### Crystals of space group C222, with computed minimum direct gap and lattice parameter a

For 6 crystals of space group C222, the minimum direct gap and lattice parameter a were calculated with r2SCAN+SOC, using the unnamed plane-wave code, and the results are collected in the following table.

| crystal | minimum direct gap (eV) | a (Å) |
|---|---|---|
| Al5InAs6 | 1.8 | 5.75 |
| Si2SnO6 | 4.0 | 5.19 |
| TiSi2O6 | 4.8 | 5.13 |
| Al5InP6 | 2.0 | 5.55 |
| HfSi2O6 | 5.8 | 5.16 |
| ZrSi2O6 | 5.8 | 5.16 |

Of the crystals listed, Al5InAs6 has the largest lattice parameter a (5.75 Å), while TiSi2O6 has the smallest lattice parameter a (5.13 Å). Crystals with a larger minimum direct gap are generally found to have a smaller lattice parameter a, although the trend is not followed in every case. The trend does not hold for HfSi2O6 and TiSi2O6: although HfSi2O6 has the larger minimum direct gap of the two (5.8 eV against 4.8 eV), its lattice parameter a of 5.16 Å is larger than the 5.13 Å of TiSi2O6.